Calculated elastic constant C12, formation energy and mean nearest-neighbour distance for crystals that contain cadmium

Entries: 9 crystals that contain cadmium. Columns: elastic constant C12, formation energy and mean nearest-neighbour distance, as calculated with SevenNet-0 in SevenNet.

| crystal | C12 (GPa) | formation energy (eV/atom) | mean nearest-neighbour distance (Å) |
|---|---|---|---|
| Li2Cd2PN (R3m) | 66.72 | -0.1520 | 2.362 |
| Li2InCd (Heusler) | 25.57 | -0.2880 | 2.896 |
| Mg2CdAu (Heusler) | 63.29 | -0.3675 | 2.926 |
| CdSnS3 (R32) | 71.16 | -0.3849 | 2.584 |
| Cd8Te4SeS3 (P3m1) | 32.33 | -0.5310 | 2.663 |
| MgCd5Se3S3 (P3m1) | 39.74 | -0.7513 | 2.586 |
| MgCdCu2O4 (P3m1) | 119.73 | -1.1024 | 2.024 |
| ZnCdGeSnO6 (R3) | 117.34 | -1.5112 | 1.954 |
| ZnCdSiGeO6 (R3) | 134.24 | -1.7857 | 1.884 |

Where the elastic constant C12 is higher, the mean nearest-neighbour distance is smaller in most cases. Not every pair follows this. For Mg2CdAu the elastic constant C12 is 63.29 GPa, for Cd8Te4SeS3 it is 32.33 GPa, yet the mean nearest-neighbour distance of Mg2CdAu, at 2.926 Å, is larger than the 2.663 Å of Cd8Te4SeS3. Crystals that contain oxygen, 3 in all, show a mean elastic constant C12 of 123.77 GPa. For the others the mean is 49.80 GPa.